### Calculated outward shift of the neighbours and defect formation energy, point defects in crystals that contain molybdenum

The table lists outward shift of the neighbours and defect formation energy for 12 point defects in crystals that contain molybdenum. I calculated all values with r2SCAN in VASP.

| crystal | crystal structure | defect | mean outward shift of neighbours (Å) | defect formation energy (eV) |
|---|---|---|---|---|
| Al10WMo | P312 | W-on-Al antisite (site 2 of 5), cell of 36 atoms | 0.01 | 1.0 |
| NbMo2 | CdI2 type | Nb vacancy, cell of 26 atoms | -0.05 | 3.4 |
| TaNb2Al12Mo | Pmmm | Mo-on-Nb antisite, cell of 32 atoms | -0.01 | 0.8 |
| Ta2WMoN4 | P3m1 | W-on-Ta antisite (site 2 of 2), cell of 32 atoms | -0.01 | 1.5 |
| ReMoTe2S2 | Imm2 | Re vacancy, cell of 23 atoms | -0.08 | 2.4 |
| WMoSi4 | P2_1/m | Si vacancy (next to 3 Mo, 5 Si and 2 W), cell of 23 atoms | -0.01 | 3.0 |
| W2MoN3 | P-6m2 | N vacancy (next to 3 Mo and 3 W), cell of 23 atoms | -0.03 | 0.2 |
| Nb2W2Mo | I4/mmm | W-on-Mo antisite, cell of 25 atoms | 0.01 | 0.2 |
| TaWMo | I4mm | Mo-on-Ta antisite, cell of 27 atoms | -0.02 | 0.4 |
| MoSi4C5 | P3m1 | Si vacancy (site 1 of 4), cell of 39 atoms | 0.20 | 5.2 |
| TiNb2MoN4 | P3m1 | Mo-on-Nb antisite (site 2 of 2), cell of 32 atoms | -0.01 | 1.2 |
| MoSiC2 | R3m | Si vacancy, cell of 27 atoms | 0.30 | 3.5 |

The outward shift of the neighbours and the defect formation energy show no clear connection here. The outward shift of the neighbours is largest for the Si vacancy in MoSiC2, with 0.30 Å, and smallest for the Re vacancy in ReMoTe2S2, with -0.08 Å.

The energies assume neutral defects. Atoms added or removed come from or go to the pure elements.